Below are calculated transverse speed of sound and longitudinal speed of sound for 10 crystals that contain tungsten. The values come from PET-OMAD-S calculations run in UPET 0.3.1.

| crystal | transverse speed of sound (km/s) | longitudinal speed of sound (km/s) |
|---|---|---|
| Pt3W2Ge (Cm) | 2.19 | 4.5 |
| Mg6WSO12 (R-3) | 4.13 | 7.4 |
| ZnWO4 (P2/c) | 2.51 | 5.3 |
| ZnWS4 (P2/c) | 1.58 | 2.8 |
| PtRuW2 (Pmm2) | 2.70 | 5.1 |
| FeW2B2 (Immm) | 3.58 | 6.3 |
| VW2Si6 (Fmmm) | 4.39 | 7.1 |
| Mg3ZnW4N8 (C2/m) | 4.02 | 6.8 |
| V2WMoSi8 (Cmm2) | 4.80 | 7.8 |
| WMoO5 (Amm2) | 3.42 | 7.1 |

Where the longitudinal speed of sound is higher, the transverse speed of sound is usually higher too. The trend does not hold for WMoO5 compared with Mg3ZnW4N8. With a longitudinal speed of sound of 7.1 km/s against 6.8 km/s, WMoO5 still has the lower transverse speed of sound, 3.42 km/s against 4.02 km/s.

The mean longitudinal speed of sound is 5.0 km/s for the 3 crystals that contain zinc and 6.5 km/s for all others. The longitudinal speed of sound ranges from 2.8 km/s for ZnWS4 to 7.8 km/s for V2WMoSi8. Whether every crystal here can be synthesised is not established by the calculations, and some are purely hypothetical.